### Notes on Debye temperature, density and Poisson's ratio in crystals that contain tin

The table lists Debye temperature, density and Poisson's ratio for 10 crystals that contain tin, all calculated with PBE in GPAW.

| crystal | structure | elastic Debye temperature (K) | density (g/cm³) | Poisson's ratio |
|---|---|---|---|---|
| Si3Ge2Sn | Imm2 | 388.21 | 4.039 | 0.220 |
| SnC3 | P-4m2 | 686.25 | 6.193 | 0.236 |
| Si3Sn | P3m1 | 403.47 | 3.515 | 0.237 |
| Sn2TeSe | R-3m | 228.70 | 6.127 | 0.237 |
| ZnSnAsP | Pmm2 | 301.62 | 4.887 | 0.256 |
| SnPbO3 | cubic perovskite | 415.91 | 8.911 | 0.269 |
| CuSnPF | P4/mmm | 325.89 | 5.413 | 0.273 |
| LaSn3 | Cu3Au type | 212.93 | 7.367 | 0.285 |
| Hf2GeSnO8 | Immm | 516.48 | 7.785 | 0.287 |
| HfSnO3 | cubic perovskite | 436.32 | 7.992 | 0.290 |

Of all entries, HfSnO3 shows the highest Poisson's ratio (0.290) and Si3Ge2Sn the lowest (0.220). Where the density is higher, the Poisson's ratio tends to be higher as well. Compare SnC3 with ZnSnAsP: SnC3 has the higher density (6.193 g/cm³ against 4.887 g/cm³) but the lower Poisson's ratio (0.236 against 0.256). For the 3 entries that contain oxygen, the mean Poisson's ratio comes to 0.282, against 0.249 for the others.